For 8 crystals of four elements, volume per atom, density of states near the Fermi level, formation energy and density were computed with PBE, using the unnamed code, and are collected below.

```
crystal             volume per atom (Å³)  DOS within 0.2 eV of the Fermi level (states/eV per atom)  formation energy (eV/atom)  density (g/cm³)
Ta2Pt3Ir3B2 (P4mm)                15.032                                                       0.36                     −0.2629             17.1
TiAl2CoCu2 (Amm2)                 13.298                                                       0.54                     −0.2716              6.0
La3Ga2In3Tl (P-6)                 27.407                                                       0.61                     −0.5089              7.4
MgHfCu2S4 (P-3m1)                 21.121                                                       0.48                     −0.7721              4.5
TaBiSe2O2 (Cmmm)                  20.535                                                       0.36                     −1.1015              7.8
AlInCuO4 (R3m)                    11.510                                                       0.40                     −1.6776              5.6
HfNbGeO6 (Imm2)                   10.521                                                       0.10                     −2.2859              7.7
YTiAl2O6 (P4/mmm)                  9.898                                                       0.23                     −2.6887              4.8
```

Sorting by density of states near the Fermi level roughly sorts by volume per atom as well, with a higher density of states near the Fermi level usually meaning a larger volume per atom. Not every pair follows the tendency. The density of states near the Fermi level of TiAl2CoCu2 is higher than that of TaBiSe2O2 (0.54 states/eV per atom versus 0.36 states/eV per atom), while its volume per atom of 13.298 Å³ is smaller than the 20.535 Å³ of TaBiSe2O2. La3Ga2In3Tl has the largest volume per atom of the set, 27.407 Å³, while the smallest volume per atom is that of YTiAl2O6, 9.898 Å³.